Here we collect the mean nearest-neighbour distance and density of 16 crystals that contain titanium. The values come from calculations with MACE-MPA-0, run in MACE. The mean atomic mass is not a calculated result. It follows from the formula.

| crystal | mean nearest-neighbour distance (Å) | mean atomic mass (u) | density (g/cm³) |
|---|---|---|---|
| TiSi2GeO8 (P-1) | 1.8031 | 25.4 | 4.7 |
| Ti3Ag2P6TeO24 (R3) | 1.6478 | 29.4 | 3.5 |
| TiNb2VO8 (Pmmm) | 2.0005 | 34.4 | 4.9 |
| Ti2CrAl12Mo (P4/mmm) | 2.6663 | 35.5 | 3.9 |
| La2Ti3ZnO10 (I-4m2) | 1.9913 | 40.4 | 5.3 |
| BaSrTi2O6 (Pm) | 2.0607 | 41.7 | 5.4 |
| LaYTi2O6 (P4/mmm) | 2.1242 | 42.0 | 5.7 |
| La2Ti2O7 (Fd-3m) | 2.0777 | 44.1 | 5.6 |
| TiMoH (Cm) | 1.8534 | 48.3 | 6.9 |
| TiTaO4 (Cmmm) | 2.0154 | 48.8 | 7.1 |
| TiTa2NbO8 (P-1) | 2.0177 | 52.6 | 7.4 |
| YTiFe2Co2 (Imm2) | 2.5619 | 61.1 | 7.1 |
| ZrTiPb2O6 (I4/m) | 2.1389 | 64.9 | 8.0 |
| Hf4Ti3N7 (R-3m) | 2.1955 | 68.3 | 10.5 |
| Hf3Ti3C4 (P3m1) | 2.1743 | 72.7 | 8.7 |
| Ti3Au (Cu3Au type) | 2.8762 | 85.1 | 8.4 |

Of all crystals here, Ti3Au has the largest mean nearest-neighbour distance, with 2.8762 Å. At the other end is Ti3Ag2P6TeO24, with 1.6478 Å. The mean nearest-neighbour distance and the mean atomic mass tend to rise together. A larger mean nearest-neighbour distance usually goes with a higher mean atomic mass. Ti2CrAl12Mo and TiTa2NbO8 go against this trend. Ti2CrAl12Mo has the larger mean nearest-neighbour distance of the two, 2.6663 Å against 2.0177 Å. Yet its mean atomic mass is lower: 35.5 u against 52.6 u.